Computed minimum optical phonon frequency and mean nearest-neighbour distance of crystals of four elements

All values in this table were calculated with PET-MAD-S 1.6, using UPET 0.3.1. It covers the minimum optical phonon frequency and mean nearest-neighbour distance of 17 crystals of four elements.

```json
[
  {"crystal": "Cs2GaCuI6", "structure": "Fm-3m", "min. optical phonon at Γ (cm⁻¹)": -26, "mean nearest-neighbour distance (Å)": 3.0814},
  {"crystal": "BaNa4S2Br2", "structure": "P4/mmm", "min. optical phonon at Γ (cm⁻¹)": 22, "mean nearest-neighbour distance (Å)": 2.8264},
  {"crystal": "LaYNi2Se6", "structure": "P4/mmm", "min. optical phonon at Γ (cm⁻¹)": -94, "mean nearest-neighbour distance (Å)": 2.5304},
  {"crystal": "ZrTi2VSi8", "structure": "Amm2", "min. optical phonon at Γ (cm⁻¹)": 170, "mean nearest-neighbour distance (Å)": 2.4823},
  {"crystal": "KNa2BiF6", "structure": "Fm-3m", "min. optical phonon at Γ (cm⁻¹)": -147, "mean nearest-neighbour distance (Å)": 2.4758},
  {"crystal": "In2Au2SeS3", "structure": "C2", "min. optical phonon at Γ (cm⁻¹)": 50, "mean nearest-neighbour distance (Å)": 2.4083},
  {"crystal": "Hf2NbC2N", "structure": "P3m1", "min. optical phonon at Γ (cm⁻¹)": 102, "mean nearest-neighbour distance (Å)": 2.2528},
  {"crystal": "Al2InBP4", "structure": "R3m", "min. optical phonon at Γ (cm⁻¹)": 59, "mean nearest-neighbour distance (Å)": 2.2478},
  {"crystal": "HfWCN", "structure": "Pmn2_1", "min. optical phonon at Γ (cm⁻¹)": 124, "mean nearest-neighbour distance (Å)": 2.2096},
  {"crystal": "HfMoCN", "structure": "P3m1", "min. optical phonon at Γ (cm⁻¹)": 139, "mean nearest-neighbour distance (Å)": 2.1890},
  {"crystal": "AlIn2SbN2", "structure": "Imm2", "min. optical phonon at Γ (cm⁻¹)": 56, "mean nearest-neighbour distance (Å)": 2.1654},
  {"crystal": "K2TaNbO6", "structure": "Pm", "min. optical phonon at Γ (cm⁻¹)": -104, "mean nearest-neighbour distance (Å)": 2.0829},
  {"crystal": "CaHfMoO6", "structure": "F-43m", "min. optical phonon at Γ (cm⁻¹)": -181, "mean nearest-neighbour distance (Å)": 2.0128},
  {"crystal": "Y2In3BN6", "structure": "Cm", "min. optical phonon at Γ (cm⁻¹)": -599, "mean nearest-neighbour distance (Å)": 2.0028},
  {"crystal": "TaSi8SnC10", "structure": "R3m", "min. optical phonon at Γ (cm⁻¹)": 53, "mean nearest-neighbour distance (Å)": 1.9047},
  {"crystal": "ZrSi4GeN8", "structure": "R3m", "min. optical phonon at Γ (cm⁻¹)": 114, "mean nearest-neighbour distance (Å)": 1.8627},
  {"crystal": "Si2Ge3PbN8", "structure": "C2", "min. optical phonon at Γ (cm⁻¹)": 98, "mean nearest-neighbour distance (Å)": 1.7825}
]
```

ZrTi2VSi8 came out with the highest minimum optical phonon frequency, 170 cm⁻¹. At the other end, Y2In3BN6 gave -599 cm⁻¹. Sorting the entries by minimum optical phonon frequency did not bring any order into the mean nearest-neighbour distance. Where the table listed a negative phonon frequency, this stood for an imaginary frequency. The structure in question was therefore not stable as given.